We report the static permittivity and band gap of 7 crystals that contain rubidium. The values were obtained from PBEsol calculations in VASP.

```
crystal               static relative permittivity  band gap (eV)
RbGeCl3 (P2_1/m)                                 7            3.5
Rb2TeCl6 (Fm-3m)                                10            2.5
RbO (P-62m)                                      8            2.0
RbBr (P6_3/mmc)                                  4            4.1
Cs2RbI3 (P-3m1)                                  8            3.6
CsRbO (half-Heusler)                            13            1.6
Rb2SnBr2Cl4 (I4/mmm)                             9            1.8
```

The highest static permittivity in the table belongs to CsRbO, at 13, and the lowest static permittivity to RbBr, at 4. In most cases, the crystals with the higher static permittivity have the smaller band gap. A departure from this pattern appears for Rb2TeCl6 and RbO. The static permittivity is higher for Rb2TeCl6 (10) than for RbO (8), yet the band gap is larger for Rb2TeCl6 (2.5 eV) than for RbO (2.0 eV).